Calculated shear modulus, elastic constant C44 and maximum zone-centre phonon frequency without LO shift of crystals of two elements

Below are 11 crystals of two elements with their shear modulus, elastic constant C44 and maximum zone-centre phonon frequency without LO shift. All values were calculated with vdW-DF-cx in SIESTA.

```
crystal             shear modulus (GPa)  C44 (GPa)  max. phonon at Γ, no LO shift (cm⁻¹)
LaSc3 (Fm-3m)                        19       47.1                                   193
LuMg (CsCl type)                     24       51.4                                   234
InP (wurtzite)                       30       24.4                                   324
ZrS2 (CdI2 type)                     30       14.9                                   326
GeSn (zinc blende)                   30       37.9                                   233
YIn3 (Cu3Au type)                    30       32.9                                   168
WS2 (R3m)                            46       21.0                                   431
SiGe (zinc blende)                   55       67.2                                   408
SnO2 (fluorite)                      58       15.4                                   518
HfO2 (P4_2/nmc)                      91       47.8                                   676
ZrO2 (fluorite)                     112       69.2                                   568
```

The maximum zone-centre phonon frequency without LO shift is highest for HfO2, at 676 cm⁻¹, and lowest for YIn3, at 168 cm⁻¹. There is a general tendency for the maximum zone-centre phonon frequency without LO shift to be higher where the shear modulus is higher. The trend breaks down for YIn3 and LuMg. Although YIn3 has the higher shear modulus of the two (30 GPa and 24 GPa), its maximum zone-centre phonon frequency without LO shift is lower than that of LuMg (168 cm⁻¹ and 234 cm⁻¹).